# Crystals that contain cadmium: electronic permittivity and minimum direct gap

For 9 crystals that contain cadmium, we calculated the electronic permittivity and minimum direct gap with AK13 in VASP 6.6.1, and the results are gathered in the table below. All structures had first been relaxed with r2SCAN, and the calculations were then done on those structures. The mean atomic mass follows from the formula and does not depend on the calculations.

| crystal | electronic relative permittivity | mean atomic mass (u) | minimum direct gap (eV) |
|---|---|---|---|
| CdCu2SiSeS3 (Cm) | 6.328 | 55.34 | 1.8 |
| CdCuAgSiS4 (I-4) | 5.598 | 55.02 | 2.0 |
| CdSnO3 (R-3) | 3.936 | 55.82 | 2.5 |
| LiCdAgSiS4 (I-4) | 4.407 | 47.94 | 3.2 |
| NaCdAgSiS4 (I-4) | 4.160 | 49.95 | 3.2 |
| CdSiO3 (R-3) | 3.572 | 37.70 | 3.7 |
| Ca2CdO3 (P-3m1) | 3.788 | 40.09 | 3.9 |
| CdCN2 (R-3m) | 3.887 | 38.11 | 4.1 |
| HfCdO3 (R-3) | 3.984 | 67.78 | 4.5 |

Crystals with a higher electronic permittivity mostly have a smaller minimum direct gap, although this is a tendency rather than a strict rule. Compare HfCdO3 with CdSiO3. Although the electronic permittivity of HfCdO3 (3.984) is higher than that of CdSiO3 (3.572), the minimum direct gap of HfCdO3 (4.5 eV) is larger than that of CdSiO3 (3.7 eV). CdSnO3 and CdCN2 have nearly the same electronic permittivity (3.936 and 3.887), yet their values of minimum direct gap differ clearly: 2.5 eV against 4.1 eV.